## Sheets that contain nitrogen: minimum direct gap, electron affinity and mean nearest-neighbour distance

The table lists the minimum direct gap, electron affinity and mean nearest-neighbour distance of 6 sheets that contain nitrogen. All values were calculated with rVV10 in the unnamed plane-wave code.

| crystal | form | minimum direct gap (eV) | electron affinity (eV) | mean nearest-neighbour distance (Å) |
|---|---|---|---|---|
| Ge2BrN | single layer | 1.271 | 4.5 | 2.1999 |
| AlN | 3 layers | 3.070 | 2.9 | 1.8130 |
| AgNO2 | 3 layers | 1.287 | 5.8 | 1.4938 |
| BN | single layer | 4.669 | 1.3 | 1.4524 |
| FeSn2C6N6 | single layer | 3.428 | 1.8 | 1.3569 |
| PdN2O6 | single layer | 1.524 | 5.7 | 1.3501 |

Of all entries, BN shows the largest minimum direct gap, 4.669 eV. At the other end is Ge2BrN, with 1.271 eV. In most cases, where the minimum direct gap is larger, the electron affinity is smaller. Compare AgNO2 and Ge2BrN. AgNO2 has the larger minimum direct gap, 1.287 eV against 1.271 eV. Its electron affinity, 5.8 eV, is still larger than the 4.5 eV of Ge2BrN.